For 13 crystals with the Heusler structure, the Poisson's ratio, elastic constant C12, heat capacity at 300 K and longitudinal speed of sound listed here come from calculations with PBEsol, carried out in VASP 6.6.1.

| crystal | Poisson's ratio | C12 (GPa) | isobaric heat capacity at 300 K (J/(K·mol of atoms)) | longitudinal speed of sound (km/s) |
|---|---|---|---|---|
| LiCu2Si | 0.277 | 100 | 23 | 5.85 |
| AlGaCo2 | 0.290 | 162 | 23 | 6.46 |
| LiAg2Si | 0.319 | 83 | 24 | 4.53 |
| ZrInNi2 | 0.329 | 129 | 25 | 5.18 |
| HfAlCu2 | 0.333 | 124 | 24 | 4.80 |
| ScGaCu2 | 0.339 | 104 | 25 | 5.01 |
| LiIn2Pt | 0.341 | 89 | 24 | 3.75 |
| TiNbRu2 | 0.365 | 207 | 24 | 5.97 |
| LiPd2Si | 0.366 | 147 | 23 | 5.23 |
| TaAlNi2 | 0.368 | 188 | 24 | 5.29 |
| NbAlNi2 | 0.369 | 179 | 24 | 6.02 |
| NbAlCu2 | 0.383 | 154 | 24 | 5.47 |
| LuPd2Sn | 0.389 | 122 | 26 | 3.89 |

LiAg2Si has the lowest elastic constant C12 in the table (83 GPa), and TiNbRu2 the highest (207 GPa). Broadly speaking, a higher longitudinal speed of sound goes hand in hand with a higher elastic constant C12 in this table.

The comparison between LiCu2Si and ZrInNi2 breaks the pattern. The longitudinal speed of sound is 5.85 km/s for LiCu2Si and 5.18 km/s for ZrInNi2, but the elastic constant C12 of LiCu2Si, 100 GPa, is lower than the 129 GPa found for ZrInNi2. Likewise, the longitudinal speed of sound of AlGaCo2 is higher than that of TiNbRu2, 6.46 km/s against 5.97 km/s, and still its elastic constant C12 is lower, with 162 GPa for AlGaCo2 compared with 207 GPa for TiNbRu2. A mean elastic constant C12 of 180 GPa for the 3 crystals that contain niobium stands against 125 GPa for all the others.